# How crystals of space group P-6m2 compare in elastic constant C12 and lattice parameter a

Calculations with LDA in Quantum ESPRESSO supply the elastic constant C12 and lattice parameter a of 6 crystals of space group P-6m2, which the following table sets side by side.

```
crystal,C12 (GPa),a (Å)
ZrHfN2,160.37,3.1219
BN,222.59,2.4912
B2PN,240.42,2.8950
AlBAsN,152.82,3.2329
MoTeSe,38.82,3.3605
HfTiN2,166.07,3.0066
```

Crystals with a higher elastic constant C12 mostly have a smaller lattice parameter a. The trend does not hold for B2PN and BN. The elastic constant C12 of B2PN (240.42 GPa) exceeds that of BN (222.59 GPa), while the lattice parameter a of B2PN (2.8950 Å) is larger than the 2.4912 Å of BN. No crystal here has an elastic constant C12 above that of B2PN, 240.42 GPa, and none falls below that of MoTeSe, 38.82 GPa.